The data set covers 8 point defects in crystals that contain nitrogen. For each crystal it gives defect formation energy, outward shift of the neighbours and maximum shift of a host atom, calculated with PBEsol using VASP 6.6.1.

```
crystal          crystal structure                                                                              defect  defect formation energy (eV)  mean outward shift of neighbours (Å)  max. shift of a host atom (Å)
Al3GaIn2N6                      Cm                                   Ga-on-In antisite (site 1 of 2), cell of 36 atoms                        −1.377                                  −0.2                          0.159
ZrNbN2                       P-6m2                                                 Nb-on-Zr antisite, cell of 36 atoms                         1.056                                   0.0                          0.034
GaAl3N4                         Pm                                           N vacancy (site 1 of 4), cell of 31 atoms                         5.486                                   0.0                          0.056
Sc2AlInN4                     Pmm2  N vacancy (site 2 of 4), −1.6% biaxial strain in the (001) plane, cell of 31 atoms                         2.557                                   0.0                          0.266
ZrN                      NiAs type               N vacancy, +0.8% biaxial strain in the (0001) plane, cell of 35 atoms                        −0.298                                   0.0                          0.091
Ga2In3N5                       R3m                                          In vacancy (site 3 of 3), cell of 29 atoms                         6.156                                   0.1                          0.187
Mg2SiSnN4                      I-4                                                        Si vacancy, cell of 39 atoms                        12.140                                   0.4                          0.407
Sc3Al3GaIn4BN12                 P3                                           N vacancy (site 1 of 8), cell of 23 atoms                         3.991                                   0.5                          0.511
```

Where the maximum shift of a host atom is larger, the outward shift of the neighbours is usually larger too. Compare the Ga-on-In antisite in Al3GaIn2N6 with the Nb-on-Zr antisite in ZrNbN2. The maximum shift of a host atom of the Ga-on-In antisite in Al3GaIn2N6, 0.159 Å, is larger than the 0.034 Å of the Nb-on-Zr antisite in ZrNbN2. The outward shift of the neighbours of the Ga-on-In antisite in Al3GaIn2N6, −0.2 Å, is smaller than the 0.0 Å of the Nb-on-Zr antisite in ZrNbN2. This goes against the tendency. The maximum shift of a host atom ranges from 0.034 Å for the Nb-on-Zr antisite in ZrNbN2 to 0.511 Å for the N vacancy in Sc3Al3GaIn4BN12.

Each defect energy assumes exchange of atoms with the pure elements. No charged defects are considered.